Crystals of space group P-3m1 that contain platinum and their calculated minimum optical phonon frequency and lattice parameter a

For 8 crystals of space group P-3m1 that contain platinum, the minimum optical phonon frequency and lattice parameter a were calculated with LDA, using SIESTA, and are collected in the table that follows.

```
crystal    min. optical phonon at Γ (cm⁻¹)  a (Å)
K2PtC2                                58.1  4.986
Al3Pt2                               111.9  4.187
PtSnTe4                               39.3  4.099
Pt2Bi2Te5                             30.8  4.042
PtSb2                                115.7  3.895
PtPb2                                 74.0  3.795
PtSn2S6                               35.8  3.637
PtSnS4                                44.0  3.605
```

No consistent connection between the minimum optical phonon frequency and the lattice parameter a can be discerned in these data. Of the crystals in the table, K2PtC2 has the largest lattice parameter a, at 4.986 Å, and PtSnS4 the smallest, at 3.605 Å.